Calculations with evGW@r2SCAN in VASP 6.6.1 supplied the band gaps for the 6 crystals with the rock-salt structure listed here. The crystal structures used here had previously been relaxed with r2SCAN. No calculation was needed for the mean atomic mass, which is fixed by the composition of each crystal.

```
crystal  mean atomic mass (u)  band gap (eV)
LaN                     76.46            0.4
PbSe                   143.09            0.8
PbS                    119.63            0.9
YN                      51.46            0.9
ZnO                     40.69            3.4
MgO                     20.15            8.5
```

- The band gap ranges from 0.4 eV for LaN to 8.5 eV for MgO.
- Crystals with a higher mean atomic mass tend, on the whole, to have a smaller band gap.
- The tendency does not hold everywhere. For PbSe, the mean atomic mass is 143.09 u, above the 76.46 u of LaN, but the band gap of PbSe, 0.8 eV, is larger than that of LaN, 0.4 eV.